### Calculated minimum direct gap, elastic constant C44 and elastic constant C12 of crystals of two elements

The following minimum direct gap, elastic constant C44 and elastic constant C12 of 16 crystals of two elements come from calculations I ran in CP2K 2026.2 with PBE+D3.

```
crystal    structure  minimum direct gap (eV)  C44 (GPa)  C12 (GPa)
BAs      zinc blende                      3.3     147.39         63
BP              R-3m                      2.5     145.42         60
CaO        rock salt                      4.0      75.22         54
InP      zinc blende                      0.5      41.14         49
CdS        rock salt                      1.7      36.69         52
BaO        rock salt                      2.0      34.93         43
CdSe     zinc blende                      0.6      20.81         45
CdTe     zinc blende                      0.6      18.35         35
InSe        P6_3/mmc                      0.3      17.83         50
AgI        rock salt                      2.4       9.76         27
Ba2S3         I4_1md                      1.4       8.49          3
AgCl       rock salt                      2.9       6.24         40
AgBr       rock salt                      2.6       6.11         32
RbCl       rock salt                      4.7       4.79          4
AgBr     zinc blende                      1.0       1.66         31
Ag2S           Pn-3m                      1.5       1.17         52
```

BAs has the highest elastic constant C44 in the table, at 147.39 GPa, and Ag2S the lowest, at 1.17 GPa. I see a general tendency for elastic constant C44 and elastic constant C12 to increase together. CdTe and Ag2S go against this: CdTe has the higher elastic constant C44 of the two (18.35 GPa against 1.17 GPa), yet its elastic constant C12 is lower (35 GPa against 52 GPa). The 5 crystals that contain silver have a mean elastic constant C44 of 4.99 GPa, against 50.10 GPa for the others. Down the group, the elastic constant C44 shows no steady trend: AgCl 6.24 GPa, AgBr (rock salt) 6.11 GPa, AgI 9.76 GPa.